### Formation energy, volume per atom and density of crystals that contain oxygen

Below are formation energy, volume per atom and density for 11 crystals that contain oxygen. The values were computed with LDA, using ABINIT. The mean atomic mass is not a calculated result. It follows from the formula.

```
crystal,mean atomic mass (u),formation energy (eV/atom),volume per atom (Å³),density (g/cm³)
Hf3SiO8 (Immm),57.6,-3.6503,10.803,8.9
ZrTiPb2O6 (P4mm),64.9,-2.6997,12.990,8.3
NaTaO3 (P4/mbm),50.4,-3.0095,11.410,7.3
ZrGeO4 (I4_1/a),38.0,-2.9596,10.119,6.2
K2TaNbO6 (Fm-3m),44.8,-2.9893,12.284,6.1
BaSrZrTiO6 (Pmm2),46.0,-3.5843,13.010,5.9
Al2O3 (C2/m),20.4,-3.4259,9.086,3.7
HfSiO4 (F-43m),45.1,-3.3609,22.253,3.4
Si2GeO6 (C222),25.0,-2.7018,14.206,2.9
ZrSi2O6 (C222),27.0,-3.2247,16.673,2.7
TiO2 (P6_222),26.6,-3.2257,19.160,2.3
```

The volume per atom of HfSiO4, 22.253 Å³, is the largest in the table. That of Al2O3, 9.086 Å³, is the smallest. As a tendency, density is lower in crystals whose volume per atom is larger.

The tendency does not hold for ZrTiPb2O6 and Al2O3. Although the volume per atom of ZrTiPb2O6 (12.990 Å³) is larger than that of Al2O3 (9.086 Å³), its density (8.3 g/cm³) is higher than that of Al2O3 (3.7 g/cm³). Although ZrTiPb2O6 has the larger volume per atom, it is the denser of the two. The reason is its mean atomic mass of 64.9 u, compared with 20.4 u for Al2O3. Density is mean atomic mass over volume per atom.